For this part of the report we calculated the density, density of states near the Fermi level and mean nearest-neighbour distance of 14 crystals of space group Amm2 using optB88-vdW in SIESTA, and the results are collected in the table.

| crystal | density (g/cm³) | DOS within 0.2 eV of the Fermi level (states/eV per atom) | mean nearest-neighbour distance (Å) |
|---|---|---|---|
| CaMg5GeSnO2 | 3.73 | 0.12 | 2.346 |
| TaNbS5 | 4.14 | 0.60 | 2.396 |
| TaReMoP3 | 10.19 | 0.44 | 2.485 |
| TaWMoP3 | 10.04 | 0.46 | 2.496 |
| TaNbMoP3 | 8.15 | 0.35 | 2.522 |
| CaGeSnPb5O2 | 8.52 | 0.30 | 2.586 |
| Y2Mg3Zn5 | 4.78 | 0.56 | 2.661 |
| La2Zn3Pt3 | 10.86 | 0.51 | 2.743 |
| Y2Mg3Ag5 | 5.94 | 0.71 | 2.744 |
| La2Ag3Pt3 | 11.53 | 0.48 | 2.897 |
| La2Cd3Pt3 | 10.94 | 0.57 | 2.918 |
| La2In3Pt3 | 10.62 | 0.48 | 2.929 |
| La2Hg3Pt3 | 13.63 | 0.51 | 2.938 |
| La2AuPt | 10.49 | 0.82 | 3.088 |

Crystals with a higher density mostly also have a larger mean nearest-neighbour distance. One case that goes against this is TaReMoP3 compared with Y2Mg3Zn5. With a density of 10.19 g/cm³ against 4.78 g/cm³, TaReMoP3 has the higher density, but its mean nearest-neighbour distance of 2.485 Å is smaller than the 2.661 Å of Y2Mg3Zn5. La2Ag3Pt3 compared with La2AuPt does not follow the tendency either. With 11.53 g/cm³ against 10.49 g/cm³, La2Ag3Pt3 has the higher density, yet La2Ag3Pt3 has a mean nearest-neighbour distance of 2.897 Å, which is smaller than the 3.088 Å we got for La2AuPt. In La2Zn3Pt3 2.743 Å, La2Cd3Pt3 2.918 Å, La2Hg3Pt3 2.938 Å, only one element is replaced, each time by the one below it in the same group, and the mean nearest-neighbour distance keeps rising. Of all the crystals in the table, La2AuPt has the largest mean nearest-neighbour distance (3.088 Å) and CaMg5GeSnO2 the smallest (2.346 Å).